### Results for crystals that contain indium: band gaps

Using GPAW 26.7.0 at the MS2 level, I obtained the band gaps of 6 crystals that contain indium, as listed below. The geometries come from a prior relaxation with r2SCAN+D3(BJ). I obtained the mean atomic mass from the formula of each crystal, not from the calculations.

```
crystal      structure  mean atomic mass (u)  band gap (eV)
InSe              C2/m                  96.9           1.25
Ga2In2TeSe3       P3m1                  91.7           0.18
In2SeS           P-6m2                  85.2           0.92
Ga3InSe4            Cm                  80.0           1.13
Ga7InSe7S         P3m1                  74.2           1.32
Ga3InSe3S         P3m1                  74.1           1.09
```

The band gap is largest for Ga7InSe7S, with 1.32 eV, and smallest for Ga2In2TeSe3, with 0.18 eV. The band gap and the mean atomic mass do not appear to be related in any clear way here.